Computed band gap and volume per atom for a set of crystals of space group C2/m

The band gap and volume per atom given below for 13 crystals of space group C2/m were obtained from r2SCAN calculations performed with the unnamed plane-wave code.

| crystal | band gap (eV) | volume per atom (Å³) |
|---|---|---|
| ScAl2Cu3O6 | 2.38 | 10.8 |
| Zr2Ti2SiGe | 0.00 | 18.1 |
| LiAu7O4 | 0.72 | 16.9 |
| YScSi2O7 | 5.18 | 12.2 |
| Co2CuBiO4 | 0.00 | 11.3 |
| In2Ag3BiO6 | 2.14 | 15.8 |
| Nb2S5 | 0.00 | 30.0 |
| TaNb3V2C6 | 0.00 | 10.5 |
| Al2NiS4 | 1.44 | 16.6 |
| YScN2 | 0.48 | 13.1 |
| BaAuO2 | 1.58 | 18.1 |
| TaAsP | 0.00 | 16.9 |
| HfNb2WO8 | 0.00 | 11.8 |

Of the crystals listed, 3 contain scandium. Their band gap averages 2.68 eV, whereas the remaining crystals average 0.59 eV. The volume per atom and the band gap do not appear to be correlated in any obvious way for these crystals.